## Computed density and mean nearest-neighbour distance for crystals of space group C222 that contain silicon

The table holds 7 crystals of space group C222 that contain silicon. It lists their density and mean nearest-neighbour distance. GPAW 26.7.0 was used to compute these with PBE. The mean atomic mass is not a calculated result. It follows from the formula.

| crystal | density (g/cm³) | mean nearest-neighbour distance (Å) | mean atomic mass (u) |
|---|---|---|---|
| Ti2Si3Ge | 4.760 | 2.57 | 42.10 |
| Ti2VMoSi8 | 4.722 | 2.51 | 38.94 |
| Hf3TiSi8 | 7.078 | 2.61 | 67.33 |
| ZrSi2O6 | 2.561 | 1.67 | 27.04 |
| NbV2Si6 | 4.948 | 2.51 | 40.37 |
| TiSi2O6 | 2.286 | 1.66 | 22.23 |
| HfSi2O6 | 3.486 | 1.67 | 36.74 |

Of all crystals here, Hf3TiSi8 has the largest mean nearest-neighbour distance. Its value is 2.61 Å. The smallest mean nearest-neighbour distance is that of TiSi2O6, at 1.66 Å. The mean nearest-neighbour distance mostly grows with the mean atomic mass. A few crystals may break this pattern.